**Young's modulus, Poisson's ratio and formation energy of crystals that contain aluminium**

Calculations with PET-OMat-S+D3(BJ) in UPET gave the Young's modulus, Poisson's ratio and formation energy of the 16 crystals that contain aluminium listed here. Unlike the other columns, the mean atomic mass was derived from the formula rather than calculated.

| crystal | structure | mean atomic mass (u) | Young's modulus (GPa) | Poisson's ratio | formation energy (eV/atom) |
|---|---|---|---|---|---|
| Al2TeSe | P3m1 | 65.13 | 32.72 | 0.3079 | -0.4348 |
| AlGaIn4Se3S3 | Cm | 74.09 | 39.28 | 0.2675 | -0.5646 |
| Al8Se5S3 | Cm | 44.18 | 44.05 | 0.2475 | -0.7448 |
| InAlSb2 | P3m1 | 96.33 | 53.11 | 0.3055 | -0.0260 |
| Al3Ga2InSb6 | C2 | 88.81 | 67.45 | 0.2788 | -0.0568 |
| AlIn3S6 | R3 | 56.38 | 76.62 | 0.3437 | -0.7791 |
| Al2Ga5InAs8 | Cm | 69.80 | 92.21 | 0.2633 | -0.2897 |
| Al2GaIn3P6 | P3m1 | 54.50 | 95.81 | 0.2829 | -0.3219 |
| Al2InAsP2 | I-4m2 | 50.94 | 96.31 | 0.2874 | -0.3869 |
| Al3AsP2 | Imm2 | 36.30 | 111.91 | 0.2758 | -0.5203 |
| Al5InP6 | C222 | 36.30 | 112.26 | 0.2757 | -0.5102 |
| Al5B2P7 | Imm2 | 26.67 | 149.92 | 0.2541 | -0.3896 |
| Sc2AlIn3N6 | P2/m | 45.45 | 275.86 | 0.2498 | -0.7686 |
| LiAlC | half-Heusler | 15.31 | 306.77 | 0.1363 | -0.2282 |
| Sc2Al2InN5 | R-3m | 32.87 | 356.54 | 0.2174 | -1.3084 |
| AlN | NiAs type | 20.49 | 455.41 | 0.1984 | -1.2873 |

The Young's modulus ranged from 32.72 GPa for Al2TeSe to 455.41 GPa for AlN. The crystals with the higher mean atomic mass generally had the lower Young's modulus. The tendency did not hold for Al2Ga5InAs8 and Al8Se5S3. With a higher mean atomic mass (69.80 u against 44.18 u), Al2Ga5InAs8 nevertheless had the higher Young's modulus of the two (92.21 GPa against 44.05 GPa). The 3 crystals that contain nitrogen had a mean Young's modulus of 362.60 GPa, the others a mean of 98.34 GPa.